The table below lists the densities of states near the Fermi level of 16 crystals of three elements, calculated with revPBE in FLEUR. The crystal structures used in these calculations had previously been relaxed with PBE. Mean atomic masses are included for reference. They follow from the formula and are not outputs of the calculations.

```
crystal,mean atomic mass (u),DOS within 0.2 eV of the Fermi level (states/eV per atom)
Ag6GeSn (Pmm2),104.8,0.28
Ni3Ag2Sn2 (C2/m),89.9,0.64
CsTlCl3 (cubic perovskite),88.7,0.21
Nb3V3Ru2 (R3m),79.2,0.66
YZnIn (Imma),89.7,0.82
ZrCo2Si6 (P-3m1),42.0,0.31
Ni2WMo2 (C2/m),98.6,0.68
ZrTi3Si4 (Pmm2),43.4,0.48
Co2RuSi6 (P-3m1),43.0,0.36
Ni3PtSi4 (Pm),60.4,0.30
YTiO3 (P3m1),37.0,0.37
FeReB8 (C2/m),32.9,0.24
MnAlNi6 (P4/mmm),54.3,0.85
CoNiPt2 (Cmmm),126.9,1.25
Zn2NiCu (P4/mmm),63.2,0.41
CsTlI3 (cubic perovskite),143.6,0.29
```

Sorting the crystals by density of states near the Fermi level does not bring out any consistent trend in the mean atomic mass. At the two ends of the range in density of states near the Fermi level are CsTlCl3, with 0.21 states/eV per atom, and CoNiPt2, with 1.25 states/eV per atom. Averaged over the 6 crystals that contain nickel, the density of states near the Fermi level is 0.69 states/eV per atom. For the others, the average is 0.40 states/eV per atom.